Overview of shear modulus, density and bulk modulus in crystals of space group Cmcm

For 8 crystals of space group Cmcm, the shear modulus, density and bulk modulus were calculated with MACE-MPA-0 using MACE, and the results are given below.

| crystal | shear modulus (GPa) | density (g/cm³) | bulk modulus (GPa) |
|---|---|---|---|
| CsLuCdS3 | 14.7 | 4.912 | 23.03 |
| BaCdSO | 18.8 | 5.506 | 56.41 |
| ZrTiGe | 64.5 | 6.394 | 116.99 |
| Al2CoNi | 85.0 | 6.026 | 177.29 |
| Ca4SbPO | 33.5 | 3.206 | 49.38 |
| CdAgAsO4 | 25.0 | 5.987 | 88.98 |
| Ba2SrO3 | 30.7 | 5.582 | 67.42 |
| Sr4BiSb | 17.8 | 4.875 | 27.10 |

In this table, density and bulk modulus tend to rise together. CsLuCdS3 has a higher density than Ca4SbPO (4.912 g/cm³ against 3.206 g/cm³), yet its bulk modulus is lower: 23.03 GPa against 49.38 GPa. The density ranges from 3.206 g/cm³ for Ca4SbPO to 6.394 g/cm³ for ZrTiGe. It is not clear from calculations of this kind whether all of these crystals can be made. Some are known only on paper.